## Calculated mean nearest-neighbour distance, density and maximum zone-centre phonon frequency without LO shift of crystals of space group P2_1/c

The table lists the mean nearest-neighbour distance, density and maximum zone-centre phonon frequency without LO shift of 16 crystals of space group P2_1/c. All values were calculated with PBE in VASP.

| crystal | mean nearest-neighbour distance (Å) | density (g/cm³) | max. phonon at Γ, no LO shift (cm⁻¹) |
|---|---|---|---|
| Mg3N2O8 | 1.533 | 2.68 | 1004.2 |
| TiO2 | 1.915 | 4.44 | 759.5 |
| RuSb4 | 2.679 | 7.57 | 191.4 |
| TiGeO4 | 1.921 | 4.99 | 768.2 |
| TaPO | 2.181 | 8.68 | 623.0 |
| AgO | 2.073 | 7.19 | 518.4 |
| HfO2 | 2.080 | 9.98 | 737.1 |
| BaMgTe4 | 2.965 | 5.09 | 206.9 |
| TaNO | 2.036 | 10.72 | 809.2 |
| CdSb4 | 2.877 | 5.86 | 168.6 |
| FeTeS | 2.395 | 6.89 | 336.4 |
| ZrO2 | 2.095 | 5.67 | 722.8 |
| HgSb4 | 2.840 | 6.62 | 163.3 |
| CaMgTe4 | 2.887 | 4.81 | 206.7 |
| GeS2O6 | 1.605 | 3.13 | 934.4 |
| AgP2 | 2.309 | 4.88 | 454.2 |

Crystals with a larger mean nearest-neighbour distance mostly have a lower maximum zone-centre phonon frequency without LO shift. BaMgTe4 is an exception. Its mean nearest-neighbour distance is larger than that of HgSb4 (2.965 Å against 2.840 Å). But its maximum zone-centre phonon frequency without LO shift is higher: 206.9 cm⁻¹ against 163.3 cm⁻¹.